Calculated longitudinal speed of sound and entropy at 298 K of crystals with the half-Heusler structure

Using UPET at the PET-OMAD-S level, we have calculated the longitudinal speed of sound and entropy at 298 K of 13 crystals with the half-Heusler structure. The results are collected in the table below.

\begin{tabular}{lrr}
\hline
crystal & longitudinal speed of sound (km/s) & entropy at 298 K (J/(K·mol of atoms)) \\
\hline
TiPtSi & 5.47 & 27 \\
HfNiSi & 5.35 & 27 \\
HfPdSi & 5.00 & 31 \\
ZrPtSi & 5.00 & 30 \\
HfNiGe & 4.80 & 32 \\
ZrCoBi & 4.52 & 34 \\
HfNiSn & 4.49 & 34 \\
ScAuGe & 4.28 & 36 \\
HfPtGe & 4.25 & 36 \\
MgPdSb & 4.22 & 36 \\
NaLiSe & 4.03 & 33 \\
LiHgP & 3.77 & 35 \\
RbKTe & 2.61 & 52 \\
\hline
\end{tabular}

On the whole, the data show an inverse tendency, with a lower longitudinal speed of sound mostly found alongside a higher entropy at 298 K. Comparing ScAuGe with NaLiSe illustrates a departure from the trend. With an entropy at 298 K of 36 J/(K·mol of atoms) against 33 J/(K·mol of atoms), ScAuGe might be expected to follow the pattern, yet its longitudinal speed of sound of 4.28 km/s is higher than the 4.03 km/s found for NaLiSe. Along the series HfNiSi 5.35 km/s, HfNiGe 4.80 km/s, HfNiSn 4.49 km/s, in which a single element is replaced by the one below it in its group, the longitudinal speed of sound decreases at every step.